The table lists the minimum optical phonon frequency, shear modulus, elastic constant C33 and bulk modulus of 10 crystals of space group R-3m, calculated with SevenNet-l3i5 in SevenNet 0.13.0.

```
crystal      min. optical phonon at Γ (cm⁻¹)  shear modulus (GPa)  C33 (GPa)  bulk modulus (GPa)
Ge2TeS3                                   46                 17.3         88               41.65
SrHfP2                                    79                 43.1        125               82.24
InCu2N                                    71                 14.1        120               98.53
Al4NiRu                                   49                 18.6        133               95.62
Hf2Cr3CN4                               -223                 98.7        428              285.11
Ta5Al2C3                                  40                 77.2        291              194.12
Ti4AlMo2Sn                                80                 22.8        221              147.35
SrZnO2                                   113                 14.8        191               60.55
Zr2Hf2TiO10                             -165                 93.0        320              240.61
ZrCr3N4                                 -166                 73.5        279              263.94
```

- SrZnO2 has the highest minimum optical phonon frequency in the table (113 cm⁻¹), and Hf2Cr3CN4 has the lowest minimum optical phonon frequency (-223 cm⁻¹).
- Where the minimum optical phonon frequency is higher, the shear modulus is usually lower.
- Compare SrHfP2 and Ge2TeS3: minimum optical phonon frequency 79 cm⁻¹ against 46 cm⁻¹, shear modulus 43.1 GPa against 17.3 GPa. Despite the higher minimum optical phonon frequency, SrHfP2 has the higher shear modulus.
- Averaged over the 3 crystals that contain nitrogen, the minimum optical phonon frequency is -106 cm⁻¹. Averaged over the others, it is 35 cm⁻¹.

Phonon frequencies in the table that are negative are imaginary frequencies. Where one appears, the structure is unstable as given.